# Densities of states near the Fermi level of crystals of space group P3m1

We calculate the densities of states near the Fermi level of 14 crystals of space group P3m1 with LDA, using FLEUR, and collect the results below. These calculations use structures previously relaxed with PBEsol. The calculations do not produce the mean atomic mass. The formula determines it.

\begin{tabular}{lrr}
\hline
crystal & DOS within 0.2 eV of the Fermi level (states/eV per atom) & mean atomic mass (u) \\
\hline
RuRe & 0.76 & 143.64 \\
TiVMo2N4 & 0.52 & 43.34 \\
In3AgAu2 & 0.43 & 141.04 \\
SrMgCuBi2 & 0.44 & 118.69 \\
AlSb2P2N & 0.28 & 57.74 \\
ZrVCN & 0.84 & 42.05 \\
TiNbMo2N4 & 0.44 & 48.59 \\
Al6CoRu3 & 0.50 & 52.40 \\
MnCoRu2Ge2 & 0.50 & 76.88 \\
CuAgPdBi & 0.40 & 121.70 \\
In2AuP3 & 0.50 & 86.59 \\
InAuPdSb & 0.36 & 134.99 \\
Ga2AsN & 0.14 & 57.09 \\
Ta2VCN2 & 0.48 & 75.48 \\
\hline
\end{tabular}

Across the table, the mean atomic mass and the density of states near the Fermi level vary without a clear connection. Crystals that contain vanadium, 3 in all, average 0.61 states/eV per atom in density of states near the Fermi level, against 0.43 states/eV per atom for the remainder.

Whether all of these crystals can be made lies outside what these calculations show, and some of them exist only on paper.